Calculated gap between filled and empty levels and defect formation energy for point defects in crystals that contain scandium

Each row is one of 8 point defects in crystals that contain scandium. The gap between filled and empty levels and defect formation energy come from calculations with PBEsol. The program was the unnamed code.

```
crystal     crystal structure                                             defect  gap between filled and empty levels (eV)  defect formation energy (eV)
Sc2AlIn2N5                R3m         In vacancy (site 2 of 2), cell of 39 atoms                                     0.000                          4.50
ScAl2N3                P6_3mc         N vacancy (next to 4 Al), cell of 47 atoms                                     0.000                          5.34
ScInSiGeO7                 P1                   H interstitial, cell of 34 atoms                                     0.000                          1.20
ScGaIn2O6                  R3                       Sc vacancy, cell of 39 atoms                                     0.000                         13.32
NaScNCl                   R3m                Sc-on-Na antisite, cell of 52 atoms                                     0.269                          0.28
ScFeBi2O6                  R3  Fe-on-Bi antisite (site 2 of 2), cell of 30 atoms                                     0.433                          1.67
Sc3Ga2InN6                 Cm  Sc-on-Ga antisite (site 1 of 2), cell of 24 atoms                                     1.142                         -3.79
Sc3AlO6                    R3                Sc-on-Al antisite, cell of 40 atoms                                     4.366                         -1.29
```

The highest defect formation energy belongs to the Sc vacancy in ScGaIn2O6, with 13.32 eV. The lowest defect formation energy belongs to the Sc-on-Ga antisite in Sc3Ga2InN6, with -3.79 eV. On the whole, a crystal with a higher defect formation energy has a smaller gap between filled and empty levels. This is a tendency, not a law. The Fe-on-Bi antisite in ScFeBi2O6 and the H interstitial in ScInSiGeO7 break the pattern. With 1.67 eV against 1.20 eV, the Fe-on-Bi antisite in ScFeBi2O6 has the higher defect formation energy. Its gap between filled and empty levels of 0.433 eV is larger than the 0.000 eV of the H interstitial in ScInSiGeO7. All defects here are neutral. Atoms are exchanged with the pure elements when computing their energies.